## Band gaps in crystals that contain zinc from calculations

I calculated the band gaps of 14 crystals that contain zinc with PBE. The program used was GPAW 26.7.0. The results are collected in the table. The atomic positions and cells were relaxed with PBEsol beforehand. The mean atomic mass column was not calculated. It comes from the formula of each crystal.

| crystal | structure | band gap (eV) | mean atomic mass (u) |
|---|---|---|---|
| Zn3HgS4 | P3m1 | 0.97 | 65.62 |
| Zn3Pb3Se5S | P3m1 | 0.24 | 103.72 |
| ZnSnTeSe | R3m | 0.00 | 97.67 |
| Na2ZnSiO4 | C222_1 | 3.29 | 25.43 |
| Zn6Cd2TeSeS6 | Pm | 0.66 | 63.50 |
| MgZnH3F | Amm2 | 1.68 | 18.62 |
| ZnCuAg | Imma | 0.00 | 78.93 |
| Mg3ZnO4 | Pmm2 | 1.93 | 25.29 |
| ZnCdP4 | F222 | 0.92 | 50.28 |
| Zn3SnO4 | P3m1 | 0.00 | 47.36 |
| Sr3Ca3ZnAu2Hg | Amm2 | 0.00 | 104.30 |
| Zn4Hg4Se3S5 | Cm | 0.39 | 91.32 |
| ZnS | P3m1 | 2.23 | 48.72 |
| ZnAlPdPt | Fmmm | 0.00 | 98.47 |

In most cases, a higher mean atomic mass goes with a smaller band gap. Comparing Zn3HgS4 and Zn3SnO4 shows an exception. The mean atomic mass is higher for Zn3HgS4 (65.62 u) than for Zn3SnO4 (47.36 u). The band gap, however, is larger for Zn3HgS4 (0.97 eV) than for Zn3SnO4 (0.00 eV).

Na2ZnSiO4 and Mg3ZnO4 have nearly the same mean atomic mass, 25.43 u and 25.29 u. Their band gap, however, is clearly different: 3.29 eV against 1.93 eV. The 3 crystals that contain oxygen have a mean band gap of 1.74 eV. The other crystals have a mean band gap of 0.64 eV.